For 11 films with (100) faces that contain oxygen, the surface energy, mean nearest-neighbour distance, electron affinity and ionisation energy were calculated with PBE. The calculations were performed with VASP 6.6.1, and the results are collected in the table.

```
crystal         crystal structure    film  surface energy (J/m²)  mean nearest-neighbour distance (Å)  electron affinity (eV)  ionisation energy (eV)
ScTaO4(100)                  Cmmm  10.1 Å                   2.02                               1.9496                     6.1                    6.31
YCrO3(100)                   Pnma  11.2 Å                   1.38                               2.0084                     3.5                    4.06
HfSnO4(100)                  Cmmm  10.3 Å                   0.97                               2.0368                     6.2                    7.25
BeO(100)                 P4_2/mnm  11.6 Å                   0.81                               1.5919                     1.1                    6.88
WO3(100)                   P4/ncc  13.4 Å                   0.79                               1.8120                     7.6                    8.61
SnO2(100)                    I4/m  16.2 Å                   0.77                               2.0688                     6.5                    7.13
LaTaSi2O8(100)              I-4m2   3.5 Å                   0.76                               1.7339                     4.9                    6.64
YZnAsO(100)                P4/nmm   4.0 Å                   0.67                               2.2826                     3.2                    4.24
MgNb2O6(100)              P-42_1m   4.8 Å                   0.67                               1.8582                     4.2                    8.19
ZnO(100)                 P4_2/mnm   8.4 Å                   0.56                               1.9177                     4.5                    5.63
NbVO5(100)                 Pmn2_1   9.3 Å                   0.54                               1.7487                     5.1                    6.78
```

The highest surface energy in the table is found for ScTaO4(100), at 2.02 J/m², and the lowest for NbVO5(100), at 0.54 J/m². A systematic dependence of the mean nearest-neighbour distance on the surface energy cannot be identified from these data.